We ran HSE06@PBE in GPAW 26.7.0 on 10 crystals that contain oxygen. What came out is the band gaps you see in the table. We didn't relax the structures in this step. They'd been relaxed with PBE before. Don't count the mean atomic mass as a result. It comes from the formula alone. A caveat. Not all of these crystals may be makeable. This kind of calculation does not say. Some are known only on paper.

| crystal | structure | band gap (eV) | mean atomic mass (u) |
|---|---|---|---|
| KBe2BO3F2 | R32 | 7.8 | 17 |
| CsLiTa2O6 | Amm2 | 4.5 | 60 |
| CaZrNb2O8 | C2 | 5.2 | 37 |
| Si3GeO8 | P-4m2 | 6.6 | 24 |
| CdSO4 | Pmn2_1 | 4.9 | 35 |
| GeSnO4 | P2/c | 2.9 | 43 |
| Ta2O5 | Pbam | 4.8 | 63 |
| NbAsO4 | Pnna | 4.1 | 39 |
| BaZrAl2O6 | R32 | 5.0 | 38 |
| Ba3ZrSn2O9 | Cmmm | 3.5 | 59 |

- The band gap runs from 2.9 eV for GeSnO4 up to 7.8 eV for KBe2BO3F2.
- Put the mean atomic mass next to the band gap. Mostly, when one goes up, the other goes down.
- The trend isn't perfect. Compare Ta2O5 with GeSnO4. Mean atomic mass: 63 u and 43 u. Band gap: 4.8 eV and 2.9 eV. So Ta2O5 has the higher mean atomic mass, but its band gap is larger.